The 7 films that contain zirconium in the table below were treated with r2SCAN in VASP 6.6.1, and their calculated surface energy, band gap, electron affinity and ionisation energy are listed.

```
crystal         crystal structure   film  surface energy (J/m²)  band gap (eV)  electron affinity (eV)  ionisation energy (eV)
Zr2HfS6(11-20)              P-3m1  4.7 Å                 -0.055            0.6                   4.786                     5.4
ZrHfSe4(010)               P2_1/m  7.9 Å                  0.721            1.1                   4.375                     5.5
ZrTiO4(110)                  C2/m  3.7 Å                  0.760            4.3                   3.425                     7.7
ZrGeO4(001)                I4_1/a  5.3 Å                  1.112            4.3                   3.411                     7.7
SrZrO2(11-20)                 R3m  7.3 Å                  0.517            0.2                   2.472                     2.6
ZrHfO4(001)               P-42_1m  6.4 Å                  1.713            4.5                   2.021                     6.5
ZrO2(001)                P4_2/mnm  8.1 Å                  2.057            3.5                   1.866                     5.4
```

At 4.5 eV, the band gap of ZrHfO4(001) is the largest in the set. The smallest value, 0.2 eV, belongs to SrZrO2(11-20). Crystals with a higher ionisation energy generally have a larger band gap as well. ZrTiO4(110) and ZrHfO4(001) depart from this pattern: with 7.7 eV against 6.5 eV, ZrTiO4(110) has the higher ionisation energy, yet its band gap of 4.3 eV is smaller than the 4.5 eV found for ZrHfO4(001). A similar ionisation energy does not imply a similar band gap: ZrHfSe4(010) and ZrO2(001), at 5.5 eV and 5.4 eV, have band gaps of 1.1 eV and 3.5 eV respectively.